## Overview of the surface energy and work function of films with (100) faces

The following table contains calculated surface energy and work function for 10 films with (100) faces. The calculations were done with PBE in Quantum ESPRESSO 7.5.

\begin{tabular}{lrrrr}
\hline
crystal & crystal structure & film & surface energy (J/m²) & work function (eV) \\
\hline
InAg3(100) & C2/m & 5.0 Å & 0.59 & 4.4 \\
RuSb2(100) & Pnnm & 9.0 Å & 1.59 & 4.6 \\
Ti2SiGe3(100) & C2 & 6.5 Å & 1.44 & 4.2 \\
TiMoSi2(100) & Pmn2\_1 & 7.9 Å & 1.92 & 4.3 \\
InCu3O2(100) & P2 & 9.1 Å & 0.40 & 3.9 \\
CoNiSi4(100) & C2/m & 6.2 Å & 1.24 & 5.0 \\
Co3NiPd2O6(100) & C2/m & 14.2 Å & 1.00 & 5.0 \\
TiPtSiGe(100) & Pmn2\_1 & 5.4 Å & 1.48 & 4.5 \\
InHg3(100) & Pmmn & 11.4 Å & 0.16 & 4.1 \\
NbMoAs4(100) & C2/m & 16.8 Å & 0.20 & 4.7 \\
\hline
\end{tabular}

I could not identify a clear trend linking the surface energies to the work functions in this set. Averaged over the 3 crystals that contain indium, the work function is 4.1 eV. For the remaining crystals, the mean is 4.6 eV.